## Values of bulk modulus and lattice parameter b in a set of crystals of space group Pm that contain silicon

The table lists the bulk modulus and lattice parameter b of 7 crystals of space group Pm that contain silicon, calculated with r2SCAN in the unnamed plane-wave code.

| crystal | bulk modulus (GPa) | b (Å) |
|---|---|---|
| Si7Pb | 81.57 | 3.938 |
| Pd3PtSi4 | 168.98 | 3.515 |
| PdPt3Si4 | 183.09 | 3.584 |
| Ni3PtSi4 | 183.23 | 3.414 |
| Si3GeSn2N8 | 185.02 | 3.085 |
| NiPt3Si4 | 188.30 | 3.548 |
| SiGe2SnO8 | 254.09 | 2.908 |

- A higher bulk modulus mostly goes with a smaller lattice parameter b, though not in every case.
- Exceptions exist. One is NiPt3Si4, whose bulk modulus of 188.30 GPa is higher than the 183.23 GPa of Ni3PtSi4, while its lattice parameter b of 3.548 Å is larger than the 3.414 Å of Ni3PtSi4.
- Values of lattice parameter b range from 2.908 Å for SiGe2SnO8 to 3.938 Å for Si7Pb.